Below you will find 12 crystals that contain platinum with their formation energy and bulk modulus, all of them computed with MACE-MPA-0 in MACE 0.3.16.

| crystal | structure | formation energy (eV/atom) | bulk modulus (GPa) |
|---|---|---|---|
| AlIn5Pt3 | P3m1 | -0.5257 | 84.9 |
| Co3Pt2Si10 | C2/m | -0.4643 | 169.8 |
| CoPt | C2/m | -0.0651 | 236.0 |
| LiGaAgPt | F-43m | -0.4410 | 97.8 |
| CuPtSn2 | Pnnm | -0.3388 | 98.2 |
| MnCo2Ni2Pt2Ru | P4/mmm | -0.0440 | 209.9 |
| NiPd2PtGe4 | Pm | -0.4157 | 123.4 |
| Fe4Co3Pt | P4/mmm | -0.0631 | 203.8 |
| MnCo4Ni2Pt | I4/mmm | -0.0305 | 192.5 |
| FeCo2Pt | P4/mmm | -0.0995 | 201.9 |
| ZrHfPtP | P2_1/m | -1.1283 | 154.6 |
| Ni8Pd3Pt | C2/m | 0.0198 | 194.6 |

Of all the crystals here, Ni8Pd3Pt has the highest formation energy (0.0198 eV/atom), while ZrHfPtP has the lowest (-1.1283 eV/atom). On the whole, the formation energy tends to be higher where the bulk modulus is higher. CoPt and Ni8Pd3Pt go against this. The bulk modulus of CoPt is higher (236.0 GPa against 194.6 GPa), but its formation energy is lower than that of Ni8Pd3Pt (-0.0651 eV/atom against 0.0198 eV/atom). The 6 crystals that contain cobalt have a mean formation energy of -0.1278 eV/atom, the others one of -0.4716 eV/atom.